Crystals of space group I4/mmm compared by Debye temperature, Poisson's ratio, Young's modulus and elastic constant C44

We calculate the Debye temperature, Poisson's ratio, Young's modulus and elastic constant C44 of 13 crystals of space group I4/mmm. We use EAM and run the calculations in LAMMPS. The table below shows the results.

```
crystal   elastic Debye temperature (K)  Poisson's ratio  Young's modulus (GPa)  C44 (GPa)
Ti2TaW5                           355.1           0.2897                    288      128.5
TaW2                              334.1           0.3010                    314      132.8
Co2NiCu                           413.8           0.3206                    181      105.3
TaNi3                             385.1           0.3253                    230      108.9
Fe4Co3Ni                          403.1           0.3406                    165      122.7
Ta8Au                             243.2           0.3455                    164       75.6
Fe2CoNi                           346.6           0.3538                    123       97.0
AlAg8                             229.1           0.3644                     81       44.5
Fe2CoPd                           325.7           0.3655                    128       80.0
Fe2PdPt                           293.4           0.3694                    153       91.5
Fe3Pd2                            315.7           0.3732                    131      102.3
CuPd3                             291.0           0.3736                    136       75.2
Fe2CoPt                           270.4           0.3870                    119       86.2
```

TaW2 has the highest elastic constant C44 in the table, at 132.8 GPa. AlAg8 has the lowest, at 44.5 GPa. The elastic constant C44 and the Debye temperature tend to rise together. A higher elastic constant C44 usually goes with a higher Debye temperature.

An exception is TaW2 against Co2NiCu: TaW2 has the higher elastic constant C44 of the two (132.8 GPa against 105.3 GPa), yet its Debye temperature of 334.1 K is lower than that of Co2NiCu (413.8 K). Group the crystals. Those that contain tantalum (4 of them) average 111.5 GPa in elastic constant C44. The remaining ones average 89.4 GPa. Go down the group in the series Fe2CoNi 97.0 GPa, Fe2CoPd 80.0 GPa, Fe2CoPt 86.2 GPa. The elastic constant C44 goes up and down.